Point defects in crystals that contain tin: maximum gap near the Fermi level and distance to the site's neighbours

Listed here are 11 point defects in crystals that contain tin with their maximum gap near the Fermi level and distance to the site's neighbours. The values come from calculations with PBEsol, run in the unnamed plane-wave code.

```
crystal     crystal structure                             defect  max. gap near the Fermi level (eV)  mean distance to neighbours (Å)
SnS2                    Fd-3m                             25% Si                               0.698                           2.3392
Al2Ga2SnO8               C2/m                            2.5% Cl                               2.645                           2.4146
SrSnS3                   Pnma         In-doped, cell of 40 atoms                               0.504                           2.6302
Cu2ZnSnS4               I-42m                             20% Hf                               0.287                           2.4054
Sr2SnO4                  Cmce         Ge-doped, cell of 28 atoms                               2.905                           1.9282
CdSnO3                   Pnma         Ga-doped, cell of 40 atoms                               0.934                           2.0167
Os3Sn15O14                 Cm          F-doped, cell of 32 atoms                               1.531                           2.2730
SnO2                   rutile                           6.25% Se                               0.418                           2.4729
Sn3TeSe8                    –  Bi-doped, sheet, cell of 36 atoms                               0.298                           2.9418
IrSnSe                 P2_1/c         Sb-doped, cell of 36 atoms                               0.436                           2.6543
Ba2TiSnO6                Amm2         As-doped, cell of 30 atoms                               0.674                           2.4236
```

Of the crystals listed, Ge-doped Sr2SnO4 has the largest maximum gap near the Fermi level, 2.905 eV, and Cu2ZnSnS4 with 20% Hf the smallest, 0.287 eV. A larger distance to the site's neighbours goes, on the whole, with a smaller maximum gap near the Fermi level.

Compared with Cu2ZnSnS4 with 20% Hf, In-doped SrSnS3 has a larger distance to the site's neighbours, 2.6302 Å against 2.4054 Å. Even so, its maximum gap near the Fermi level of 0.504 eV is larger than that of Cu2ZnSnS4 with 20% Hf, 0.287 eV. Averaged over the 6 crystals that contain oxygen, the maximum gap near the Fermi level is 1.518 eV, against 0.445 eV for the rest.